Crystals of space group I-42m that contain tellurium: lattice parameter c, elastic constant C11 and Young's modulus from calculation

Using r2SCAN as implemented in VASP, we computed the lattice parameter c, elastic constant C11 and Young's modulus of 9 crystals of space group I-42m that contain tellurium, and the table shows them side by side.

\begin{tabular}{lrrr}
\hline
crystal & c (Å) & C11 (GPa) & Young's modulus (GPa) \\
\hline
In4GeSb2Te & 12.9651 & 62.06 & 55.32 \\
AlAgHg2Te4 & 12.6320 & 56.83 & 41.66 \\
Mg2AlCuTe4 & 12.5644 & 59.27 & 48.03 \\
AlCd2AgTe4 & 12.6051 & 57.12 & 41.90 \\
In2HgTe4 & 12.8394 & 39.44 & 36.07 \\
In4GeBi2Te & 13.1980 & 54.81 & 47.61 \\
Ga2HgTe4 & 12.6328 & 51.01 & 42.01 \\
In4GeP2Te & 12.3483 & 77.16 & 68.44 \\
Au2HgSiTe4 & 12.2629 & 66.21 & 43.41 \\
\hline
\end{tabular}

- The highest elastic constant C11 in the table belongs to In4GeP2Te, at 77.16 GPa, and the lowest elastic constant C11 to In2HgTe4, at 39.44 GPa.
- Crystals with a higher elastic constant C11 tend to have a higher Young's modulus as well.
- The rule does not hold for every pair. AlAgHg2Te4 has a higher elastic constant C11 than Ga2HgTe4 (56.83 GPa against 51.01 GPa), yet a lower Young's modulus (41.66 GPa against 42.01 GPa).
- AlCd2AgTe4 and In4GeBi2Te likewise do not follow the rule. The elastic constant C11 of AlCd2AgTe4 is 57.12 GPa and thus higher than that of In4GeBi2Te at 54.81 GPa, whereas the Young's modulus of AlCd2AgTe4, 41.90 GPa, is lower than that of In4GeBi2Te, 47.61 GPa.
- Averaged over the 3 crystals that contain germanium, the elastic constant C11 comes to 64.68 GPa. For the others it is 54.98 GPa.